For 10 crystals of space group Pmc2_1, the formation energy, density and mean nearest-neighbour distance were calculated with PET-OMat-S+D3(BJ) using UPET. The results are tabulated below. Unlike the other columns, the mean atomic mass followed directly from the formula.

```
crystal,mean atomic mass (u),formation energy (eV/atom),density (g/cm³),mean nearest-neighbour distance (Å)
GaInN2,53,-0.30,6.5,2.010
Zn2SeS,60,-0.76,4.8,2.363
Ti2NiPtSi2,68,-0.99,8.3,2.402
AlInP2,51,-0.38,3.7,2.404
GaInP2,62,-0.28,4.5,2.407
GaInAs2,84,-0.21,5.4,2.508
SbAs3Se6,82,-0.13,5.6,2.521
Cd2SeS,84,-0.62,5.2,2.570
Hg2SeS,128,-0.17,7.7,2.594
Bi2SeSCl2,100,-0.82,6.2,2.776
```

Bi2SeSCl2 came out with the largest mean nearest-neighbour distance (2.776 Å), while GaInN2 had the smallest mean nearest-neighbour distance (2.010 Å). In most cases, a crystal with a higher mean atomic mass also showed a larger mean nearest-neighbour distance.

Zn2SeS and AlInP2 were one exception. Although Zn2SeS had the higher mean atomic mass (60 u, against 51 u for AlInP2), its mean nearest-neighbour distance of 2.363 Å was smaller than the 2.404 Å of AlInP2. Series: GaInN2 2.010 Å, GaInP2 2.407 Å, GaInAs2 2.508 Å. Down the group, the mean nearest-neighbour distance rose at each step.